Calculated minimum direct gaps in crystals with the Heusler structure

Calculations with HSE06@PBE in GPAW 26.7.0 gave minimum direct gaps for 8 crystals with the Heusler structure. The table collects the results. These calculations start from structures relaxed with PBEsol. The column of mean atomic mass needs no calculation. The formula fixes it.

```
crystal	mean atomic mass (u)	minimum direct gap (eV)
NaLi2P	17.0	3.265
KNa2Sb	51.7	1.448
Cs2IBr	118.2	5.328
Ba2AgSb	126.1	0.895
NaLi2As	27.9	2.402
NaLi2Bi	61.5	1.169
NaLi2Sb	39.7	2.464
Cs2BrCl	95.3	6.197
```

The minimum direct gap is largest for Cs2BrCl (6.197 eV). It is smallest for Ba2AgSb (0.895 eV). The mean atomic mass does not follow the minimum direct gap in any clear way here. In the series NaLi2P 3.265 eV, NaLi2As 2.402 eV, NaLi2Sb 2.464 eV, NaLi2Bi 1.169 eV, one element moves down a group. The minimum direct gap follows no steady direction.